For 12 crystals of two elements I ran PBE calculations in SIESTA to get the formation energy and volume per atom. The values are in the table.

```
crystal,formation energy (eV/atom),volume per atom (Å³)
K2S3 (Cmc2_1),-0.93,27.7
CaS3 (Pmm2),-0.96,22.1
Ta3Sn (Pm-3n),0.01,19.0
Nb3Sb (Pm-3n),-0.26,18.7
TiNb (CsCl type),0.08,17.6
NbCu (NiAs type),0.64,16.6
MgPd3 (I4/mmm),-0.49,15.7
NiW3 (Fm-3m),0.26,15.1
TiOs (CsCl type),-0.71,14.9
TaCu5 (R-3c),0.14,13.0
CoCu3 (P-6m2),0.08,11.7
Ga2O3 (R-3c),-1.81,10.2
```

The formation energy runs from -1.81 eV/atom for Ga2O3 up to 0.64 eV/atom for NbCu. I find no clear relation between the formation energy and the volume per atom in this table. The 3 crystals that contain copper have a mean formation energy of 0.29 eV/atom, the others one of -0.53 eV/atom.